The table lists density of states near the Fermi level, density, formation energy and mean nearest-neighbour distance for 13 crystals that contain titanium. All values were calculated with PBE in GPAW.

| crystal | structure | DOS within 0.2 eV of the Fermi level (states/eV per atom) | density (g/cm³) | formation energy (eV/atom) | mean nearest-neighbour distance (Å) |
|---|---|---|---|---|---|
| TiW4 | C2/m | 0.63 | 16.2 | -0.0630 | 2.7301 |
| TiNbW3N5 | P3m1 | 0.46 | 12.3 | -0.6205 | 2.1765 |
| TiWN | P31m | 0.42 | 11.1 | -0.8391 | 2.0811 |
| TiCu2Pt | F-43m | 0.87 | 10.9 | -0.3635 | 2.6378 |
| ZrTiW2Si4 | Pm | 0.67 | 8.4 | -0.3619 | 2.5318 |
| TiPd2PtSi4 | Pm | 0.55 | 7.7 | -0.4921 | 2.4931 |
| TiNb2CN2 | I4mm | 0.41 | 7.2 | -1.0989 | 2.1525 |
| TiTaNb2Si4 | Pmm2 | 0.46 | 7.0 | -0.3714 | 2.6040 |
| TiNbAl2Cu4 | P4/mmm | 0.51 | 6.6 | -0.1963 | 2.6140 |
| TiGe2 | Fddd | 0.37 | 6.6 | -0.4265 | 2.6404 |
| TiGe2 | I4/mmm | 0.91 | 6.5 | -0.2609 | 2.7680 |
| TiSiGe | C2/c | 0.37 | 5.4 | -0.4668 | 2.5896 |
| TiAs | zinc blende | 1.06 | 4.3 | -0.2863 | 2.4951 |

On the whole, the formation energy follows the mean nearest-neighbour distance upward. One exception involves TiGe2 (Fddd) and TiAs. Of the two, TiGe2 (Fddd) has the larger mean nearest-neighbour distance, 2.6404 Å to 2.4951 Å. Its formation energy, at -0.4265 eV/atom, is lower than the -0.2863 eV/atom of TiAs.

The largest mean nearest-neighbour distance belongs to TiGe2 (I4/mmm). The smallest belongs to TiWN. A similar mean nearest-neighbour distance does not mean a similar formation energy. TiNbW3N5 and TiNb2CN2 have 2.1765 Å and 2.1525 Å, but -0.6205 eV/atom and -1.0989 eV/atom. PBE usually gives volumes slightly larger than measured. Densities are therefore slightly too low.